Here we look at 10 crystals that contain silicon. Their mean nearest-neighbour distance and density were calculated with PET-MAD-S 1.6, using UPET, and are given in the table. The mean atomic mass column is simply worked out from each formula.

```
crystal         structure  mean nearest-neighbour distance (Å)  density (g/cm³)  mean atomic mass (u)
Si7Sn                P3m1                               2.3881            3.000                 39.41
Si7Ge9                 Pm                               2.3891            4.086                 53.14
SiO2                 Pbca                               1.7542            4.141                 20.03
Si2Sn        antifluorite                               2.8074            4.262                 58.29
ZrHfTi2Si8             Cm                               2.5212            5.347                 49.18
Ti2SiGe              Pmmm                               2.6185            5.378                 49.11
Hf2Si6Ge3C5          P3m1                               2.0425            5.763                 50.21
Y6Tl2SiC            Fm-3m                               2.6954            6.079                 98.23
HfTi3Si2Ge2            Pm                               2.5425            6.805                 65.44
HfSi                 Cmmm                               2.6886            9.787                103.29
```

When we compare the mean nearest-neighbour distance with the mean atomic mass, we see that a larger mean nearest-neighbour distance usually comes with a higher mean atomic mass. Ti2SiGe and Si7Ge9 depart from this pattern. The mean nearest-neighbour distance is larger for Ti2SiGe (2.6185 Å) than for Si7Ge9 (2.3891 Å), yet the mean atomic mass of Ti2SiGe, at 49.11 u, is lower than the 53.14 u found for Si7Ge9. Looking at the mean nearest-neighbour distance, the two ends are Si2Sn (2.8074 Å) and SiO2 (1.7542 Å).